**Calculated elastic constant C11, maximum zone-centre phonon frequency without LO shift and formation energy for crystals of space group P3m1**

The table lists the elastic constant C11, maximum zone-centre phonon frequency without LO shift and formation energy of 12 crystals of space group P3m1, calculated with PET-OMat-S in UPET.

```
crystal,C11 (GPa),"max. phonon at Γ, no LO shift (cm⁻¹)",formation energy (eV/atom)
MgHgTeSe,60.15,233.1,-0.6228
NbGe2B,127.07,453.9,0.3132
TaNbN,360.94,520.9,-0.8212
CdGeBiN,80.25,581.0,0.3517
CdSnSb2,56.88,172.8,0.0059
Mn3CuAg2,129.17,241.6,0.2615
TaGeC2,290.77,704.3,0.2262
B3P2N,348.36,967.6,-0.2741
CoCuSe2,72.19,253.5,-0.0991
EuSiN2,173.98,979.4,-0.6709
PdPt2Mo3Si3,189.23,342.3,-0.0013
Mg2Cd2HgTe5,51.76,256.7,-0.5661
```

As a rule, the maximum zone-centre phonon frequency without LO shift rises as the elastic constant C11 rises, although individual crystals deviate. The tendency does not hold for TaNbN and EuSiN2. Although TaNbN has a higher elastic constant C11 (360.94 GPa against 173.98 GPa), its maximum zone-centre phonon frequency without LO shift is lower (520.9 cm⁻¹ against 979.4 cm⁻¹). Likewise, PdPt2Mo3Si3 has a higher elastic constant C11 than CdGeBiN (189.23 GPa and 80.25 GPa), while its maximum zone-centre phonon frequency without LO shift of 342.3 cm⁻¹ is lower than the 581.0 cm⁻¹ found for CdGeBiN.